Minimum direct gap, density and formation energy for a set of crystals that contain yttrium

The table below lists the minimum direct gap, density and formation energy of 15 crystals that contain yttrium, calculated with PBE in Quantum ESPRESSO. The mean atomic mass listed in the table is not a calculated result. It follows directly from the chemical formula.

| crystal | minimum direct gap (eV) | mean atomic mass (u) | density (g/cm³) | formation energy (eV/atom) |
|---|---|---|---|---|
| YBe2N2Cl (P-6m2) | 1.6 | 28 | 3.97 | -0.96 |
| YSc2AlN4 (R3m) | 1.4 | 33 | 4.71 | -1.57 |
| YAlO3 (P6_3/mmc) | 3.9 | 33 | 4.52 | -3.23 |
| YScAlN3 (I4mm) | 0.6 | 34 | 4.68 | -1.38 |
| YScAlN3 (Imm2) | 1.2 | 34 | 4.78 | -1.41 |
| YAlN2 (R-3m) | 2.1 | 36 | 5.15 | -1.25 |
| CaYGaO4 (I4mm) | 4.3 | 38 | 5.08 | -2.68 |
| La2YAl3O9 (P-3m1) | 3.5 | 39 | 6.04 | -3.23 |
| LuYAl2O6 (Pmma) | 4.6 | 41 | 6.74 | -3.29 |
| Y2ZrZnO6 (P2_1/c) | 2.8 | 43 | 5.67 | -3.05 |
| Y2O3 (Ia-3) | 4.2 | 45 | 4.95 | -3.59 |
| Y6ScInN8 (P2/m) | 0.5 | 50 | 5.92 | -1.47 |
| Y6GaInN8 (C2/m) | 1.0 | 52 | 6.20 | -1.22 |
| Ba2YNbO6 (P4/mmm) | 0.3 | 55 | 5.88 | -2.98 |
| Ba2YNbO6 (Fm-3m) | 3.0 | 55 | 5.94 | -3.10 |

There is a general tendency for the density to be higher in crystals whose mean atomic mass is higher. Comparing Ba2YNbO6 (P4/mmm) with LuYAl2O6 gives a counterexample. The mean atomic mass is higher for Ba2YNbO6 (P4/mmm) (55 u against 41 u), while the density is lower (5.88 g/cm³ against 6.74 g/cm³). Ba2YNbO6 (P4/mmm) has heavier atoms than LuYAl2O6, yet it is less dense. The reason is the volume per atom, 15.593 Å³ for Ba2YNbO6 (P4/mmm) and 10.190 Å³ for LuYAl2O6, which outweighs the difference in mass.